## Band gap and elastic constant C33 of crystals of space group R3m that contain selenium

The table below lists the band gap and elastic constant C33 of 9 crystals of space group R3m that contain selenium. All values were calculated with PBE+D3(BJ) in the unnamed plane-wave code.

```
crystal    band gap (eV)  C33 (GPa)
In8TeSe6S            0.3      31.93
GaSe                 0.8      35.05
GaInSe2              0.3      35.25
BiSbSeS2             0.3      43.03
BiSbSe2S             0.4      43.40
GaInSe3              0.3      46.42
BiSbSe3              0.0      47.59
MoSeS                0.7      59.21
MoTeSe               0.6      61.01
```

It is natural to ask whether the elastic constant C33 and the band gap are linked. For the crystals in this table, there is no clear sign that they are. It is instructive to compare GaSe with GaInSe2. Their elastic constant C33 is almost the same (35.05 GPa and 35.25 GPa), yet the band gap is 0.8 eV for GaSe and 0.3 eV for GaInSe2. The 3 crystals that contain antimony have a mean band gap of 0.2 eV, while the rest have a mean of 0.5 eV. The band gap spans a range from 0.0 eV for BiSbSe3 up to 0.8 eV for GaSe. These are the smallest and largest values in the table.